# Crystals that contain thallium and their maximum atomic spin moment and formation energy

For 12 crystals that contain thallium, we calculated the maximum atomic spin moment and formation energy with PBE+U, running VASP. Here is what came out. The mean atomic mass in the table follows from the formula alone, so no calculation was needed for it.

```
crystal	max. spin moment of an atom (μB)	formation energy (eV/atom)	mean atomic mass (u)
Hf2TlFeF11 (C2/m)	3.81	-3.57	55.08
Rb2CrTlF6 (Fm-3m)	2.92	-2.89	54.13
YTlNi2F8 (I422)	1.84	-2.86	46.89
AlTl2NiF7 (Imma)	1.85	-2.79	57.04
Nb6MnTl2O18 (P-3m1)	3.00	-2.71	48.49
MnTlW2O8 (P2/c)	4.59	-1.98	62.92
Cr2Tl2As2O7 (P1)	2.99	-1.60	59.58
RbCrTl2O3 (Pnma)	2.90	-1.31	84.89
Na4Tl2Fe3O6 (C2/c)	3.69	-1.26	50.95
MnTlAgO3 (Pnma)	3.32	-1.12	69.20
RbMn2Tl7O6 (C2/m)	4.45	-0.98	107.62
TlNiCuO2 (Pnma)	1.36	-0.59	71.72
```

Across these crystals, the maximum atomic spin moment does not follow the mean atomic mass in any obvious direction. MnTlW2O8 comes out on top for maximum atomic spin moment with 4.59 μB, while TlNiCuO2 sits at the bottom with 1.36 μB.